The following table covers 19 crystals that contain zinc. The longitudinal speed of sound and transverse speed of sound given there were calculated in LAMMPS 22 Jul 2025 with Stillinger-Weber. The mean atomic mass follows from the formula alone and was not calculated.

```
crystal       structure  longitudinal speed of sound (km/s)  transverse speed of sound (km/s)  mean atomic mass (u)
Zn4CdS5             R3m                                5.26                              2.61                  53.4
Zn6TeS5            P31m                                5.10                              2.55                  56.7
Zn6CdHgS8          P3m1                                5.04                              2.46                  60.1
Zn4TeS3              Cm                                5.37                              2.72                  60.7
Zn5HgSe2S4         P3m1                                4.81                              2.37                  67.8
Zn4CdTe2S3          R3m                                5.28                              2.69                  72.5
Zn4Te2SeS          Amm2                                4.91                              2.51                  78.5
ZnCdHgS3           P3m1                                4.65                              2.44                  79.1
Zn2Cd2TeSe2S       Pmm2                                4.41                              2.41                  84.1
Zn4Te3S              Cm                                4.62                              2.31                  84.5
ZnCd2TeSeS         Pmm2                                4.26                              2.34                  88.1
Zn3HgTe2S2         P3m1                                4.56                              2.20                  89.5
ZnCd3TeSe2S          Cm                                4.21                              2.34                  90.0
Zn12Te10SeS          P1                                4.16                              2.11                  90.5
Zn5Cd2Te7           R3m                                3.67                              1.89                 103.2
ZnHgTeS           P-4m2                                3.81                              1.84                 106.4
Zn3CdHgTe5           Cm                                3.42                              1.73                 114.7
ZnCdHg2Te4        P-42m                                3.12                              1.57                 136.2
ZnHg5Te3Se3          Cm                                3.06                              1.50                 140.7
```

The longitudinal speed of sound is highest for Zn4TeS3 and lowest for ZnHg5Te3Se3, at 5.37 km/s and 3.06 km/s. Crystals with a higher transverse speed of sound tend, on the whole, to have a higher longitudinal speed of sound as well. This does not hold for ZnCd3TeSe2S and Zn3HgTe2S2. The transverse speed of sound of ZnCd3TeSe2S is higher, at 2.34 km/s against 2.20 km/s, but its longitudinal speed of sound is lower, at 4.21 km/s against 4.56 km/s. Likewise, Zn2Cd2TeSe2S has a higher transverse speed of sound than Zn4Te3S, at 2.41 km/s against 2.31 km/s, but a lower longitudinal speed of sound, at 4.41 km/s against 4.62 km/s.

Whether each of these crystals can be made is not something these calculations reveal, and a number of them exist only on paper.